# Calculated formation energy, volume per atom and band gap of crystals of space group R-3

This table gives calculated values of the formation energy, volume per atom and band gap for 10 crystals of space group R-3. The calculations were carried out with r2SCAN in VASP.

\begin{tabular}{lrrr}
\hline
crystal & formation energy (eV/atom) & volume per atom (Å³) & band gap (eV) \\
\hline
TaW6 & -0.05 & 16.202 & 0.00 \\
CuAu5Sn6 & -0.11 & 22.322 & 0.00 \\
NaAuC2N2 & -0.16 & 17.276 & 1.78 \\
La3Ni2 & -0.23 & 25.357 & 0.00 \\
NbAl10W & -0.23 & 15.507 & 0.00 \\
LiBiO3 & -1.33 & 12.358 & 1.68 \\
Mn3WO6 & -2.15 & 11.853 & 1.15 \\
TiNiO3 & -2.51 & 10.028 & 2.14 \\
LiVO3 & -2.57 & 9.636 & 2.90 \\
VCrF6 & -3.18 & 11.883 & 1.07 \\
\hline
\end{tabular}

- The largest volume per atom in the table belongs to La3Ni2 (25.357 Å³), while LiVO3 has the smallest (9.636 Å³).
- As a rule, though not without exceptions, the crystals whose volume per atom is larger are also those whose formation energy is higher.
- The comparison of La3Ni2 with TaW6 runs against this pattern. Although La3Ni2 has a larger volume per atom (25.357 Å³ versus 16.202 Å³), its formation energy of −0.23 eV/atom is lower than that of TaW6 (−0.05 eV/atom).
- Grouping the table shows a difference in volume per atom: a mean of 10.969 Å³ for the 4 crystals that contain oxygen, and 18.091 Å³ for the rest.